For 14 films that contain nickel, the mean nearest-neighbour distance, density of states near the Fermi level and surface energy were calculated with PBEsol using the unnamed code, and the results are collected in the table below.

```
crystal          crystal structure    film  mean nearest-neighbour distance (Å)  DOS within 0.2 eV of the Fermi level (states/eV per atom)  surface energy (J/m²)
FeCo2Ni4(11-20)               R-3m   4.9 Å                                 2.37                                                        1.3                  2.755
Fe2Ni3(10-11)                 R-3m   6.4 Å                                 2.38                                                        1.2                  2.780
AlNi3(311)              Cu3Au type   6.4 Å                                 2.40                                                        1.1                  2.655
Ta2Ni3(110)                 P4/nmm   4.4 Å                                 2.41                                                        0.7                  2.386
In2Ni2Au(11-20)               P3m1   4.3 Å                                 2.53                                                        0.7                  1.125
Al4Ni3(001)                   C2/m   6.2 Å                                 2.39                                                        0.6                  2.348
Ni2SbAs(11-20)               P-6m2   7.5 Å                                 2.39                                                        0.6                  1.108
Ni4SiGe(010)                Pmn2_1  15.0 Å                                 2.31                                                        0.6                  2.174
CoNiSi2(100)                  P2_1   8.8 Å                                 2.25                                                        0.6                  2.305
LiNiSO(11-20)                 P3m1   6.0 Å                                 1.93                                                        0.5                  0.513
CoNiSi4(10-10)                R-3m   6.5 Å                                 2.27                                                        0.5                  2.041
AlNi(110)                CsCl type  12.1 Å                                 2.45                                                        0.5                  1.796
NiPdSiGe(010)               Pmc2_1  11.9 Å                                 2.35                                                        0.4                  1.850
NiPt5SiGe3(010)               Amm2   5.2 Å                                 2.41                                                        0.4                  1.423
```

As the density of states near the Fermi level becomes higher, the surface energy mostly becomes higher too, with some exceptions. Compare In2Ni2Au(11-20) with CoNiSi4(10-10): In2Ni2Au(11-20) has the higher density of states near the Fermi level (0.7 states/eV per atom against 0.5 states/eV per atom) but the lower surface energy (1.125 J/m² against 2.041 J/m²). The surface energy ranges from 0.513 J/m² for LiNiSO(11-20) to 2.780 J/m² for Fe2Ni3(10-11).